Calculations with r2SCAN in the unnamed code supply the elastic constant C11 and formation energy of 7 crystals that contain oxygen, and these values make up the table below.

| crystal | structure | C11 (GPa) | formation energy (eV/atom) |
|---|---|---|---|
| ScAlGaInO6 | R3 | 367.57 | -2.697 |
| SrGeO3 | cubic perovskite | 333.03 | -2.439 |
| CdO | wurtzite | 142.31 | -1.177 |
| KNa2AuO2 | I4mm | 77.42 | -1.188 |
| ZrO2 | fluorite | 564.35 | -3.691 |
| La2Si3N4O3 | P-42_1m | 297.50 | -2.324 |
| SiGeO4 | I-4 | 72.97 | -2.370 |

A higher formation energy is generally accompanied by a lower elastic constant C11 in this table. Consider, as a counterexample, CdO and SiGeO4. The formation energy is -1.177 eV/atom for CdO and -2.370 eV/atom for SiGeO4, whereas the elastic constant C11 is 142.31 GPa and 72.97 GPa, so the elastic constant C11 of CdO is higher despite its higher formation energy.

The crystals La2Si3N4O3 and SiGeO4 have nearly the same formation energy (-2.324 eV/atom and -2.370 eV/atom) but clearly different elastic constants C11 (297.50 GPa and 72.97 GPa). Of the crystals in the table, ZrO2 has the highest elastic constant C11, at 564.35 GPa, and SiGeO4 the lowest, at 72.97 GPa.